Here we collect 11 films that contain nitrogen. For each, the ionisation energy and surface energy were calculated with r2SCAN, using VASP.

| crystal | crystal structure | film | ionisation energy (eV) | surface energy (J/m²) |
|---|---|---|---|---|
| SiGeN2O(010) | Cc | 8.5 Å | 6.801 | 2.009 |
| AlN(110) | zinc blende | 12.4 Å | 5.839 | 2.545 |
| GaAlN2(11-20) | R3m | 7.8 Å | 5.768 | 2.285 |
| Si2SnN4(010) | P2_1/m | 7.6 Å | 5.766 | 2.143 |
| YWN3(001) | C2/c | 11.6 Å | 5.753 | 1.729 |
| MgSiN2(010) | Pna2_1 | 12.9 Å | 5.653 | 2.184 |
| Al2PN(11-20) | P3m1 | 5.2 Å | 5.569 | 0.801 |
| AlBPN(11-20) | P3m1 | 6.3 Å | 5.445 | 1.408 |
| ScAlIn2N4(010) | Cm | 5.1 Å | 4.943 | 1.690 |
| Sc3In2N5(010) | Immm | 9.1 Å | 4.079 | 1.143 |
| ScGaN2(10-10) | R-3m | 5.4 Å | 3.636 | 1.636 |

SiGeN2O(010) has the highest ionisation energy of the table, 6.801 eV. At the other end is ScGaN2(10-10), with 3.636 eV. Crystals with a higher surface energy mostly have a higher ionisation energy as well, although this is a tendency rather than a strict rule. Not every pair follows this. Although ScGaN2(10-10) has a higher surface energy than Al2PN(11-20) (1.636 J/m² against 0.801 J/m²), its ionisation energy is lower (3.636 eV against 5.569 eV). If we separate out the 3 crystals that contain scandium, their ionisation energy averages 4.219 eV. For the rest, the average is 5.824 eV.